Mean nearest-neighbour distance, formation energy and lattice parameter b for a set of crystals of space group Imma that contain oxygen

For this exercise I calculated the mean nearest-neighbour distance, formation energy and lattice parameter b of 8 crystals of space group Imma that contain oxygen with SevenNet-0+D3(BJ), running SevenNet 0.13.0, and collected the results in the table below. The formula alone fixes the mean atomic mass, so this column does not depend on the calculations.

| crystal | mean nearest-neighbour distance (Å) | formation energy (eV/atom) | mean atomic mass (u) | b (Å) |
|---|---|---|---|---|
| MgAl2O4 | 1.85 | -3.0585 | 20 | 5.740 |
| MgGa2O4 | 1.92 | -2.2571 | 33 | 5.945 |
| YAlO3 | 1.96 | -3.4374 | 33 | 7.437 |
| In2SiGeO7 | 1.90 | -2.0063 | 40 | 6.923 |
| MgSnO2 | 2.06 | -1.8310 | 44 | 5.485 |
| MgIn2O4 | 2.10 | -1.9960 | 45 | 6.405 |
| LaYZr2O7 | 2.16 | -3.5303 | 47 | 7.560 |
| ZnSnO2 | 2.08 | -1.2266 | 54 | 5.513 |

As a rule, where the formation energy is higher, the lattice parameter b is smaller. There are exceptions, such as In2SiGeO7 and MgAl2O4: In2SiGeO7 has the higher formation energy (-2.0063 eV/atom against -3.0585 eV/atom), yet its lattice parameter b is larger (6.923 Å against 5.740 Å). Along MgAl2O4 5.740 Å, MgGa2O4 5.945 Å, MgIn2O4 6.405 Å only one element is replaced, each time by the next one down the same group, and the lattice parameter b goes up every time.